Calculated maximum shift of a host atom and defect formation energy for point defects in crystals that contain bismuth

Below, maximum shift of a host atom and defect formation energy for 8 point defects in crystals that contain bismuth. All of it was calculated in UPET 0.3.1 at the PET-OMat-S+D3(BJ) level.

```
crystal       crystal structure                                                                        defect  max. shift of a host atom (Å)  defect formation energy (eV)
CdBiBrO2                 P2_1/m                                             Cd interstitial, cell of 31 atoms                           0.63                           1.8
Bi2Te3                     R-3m  Bi interstitial, −2.25% biaxial strain in the (0001) plane, cell of 36 atoms                           0.37                           2.1
MnBi2Te4                      –                                    Bi-on-Mn antisite, sheet, cell of 28 atoms                           0.31                           0.4
BiSbTe2Se                    Cm                          Bi vacancy (next to 1 Se and 5 Te), cell of 29 atoms                           0.47                           1.8
Bi4Se3                     R-3m                                              C interstitial, cell of 29 atoms                           0.97                           3.8
BiSb3Te5Se                   Cm                                    Sb vacancy (site 3 of 3), cell of 29 atoms                           0.21                           1.4
Bi2Sb2Te5Se                  Pm                   Bi-on-Sb antisite (next to 1 Se and 5 Te), cell of 30 atoms                           0.09                          -0.2
Bi2Sb2Te3Se3                R3m                                             Te interstitial, cell of 31 atoms                           1.09                           2.0
```

Looking at defect formation energy, the range runs from -0.2 eV for the Bi-on-Sb antisite in Bi2Sb2Te5Se up to 3.8 eV for the C interstitial in Bi4Se3. Sort by maximum shift of a host atom and the defect formation energy mostly climbs along, though a few crystals step out of line. Take the Cd interstitial in CdBiBrO2 and the Bi interstitial in Bi2Te3: the maximum shift of a host atom is larger for the Cd interstitial in CdBiBrO2 (0.63 Å against 0.37 Å), but the defect formation energy is lower (1.8 eV against 2.1 eV).

These are neutral defects. The energies assume that atoms are exchanged with the pure elements.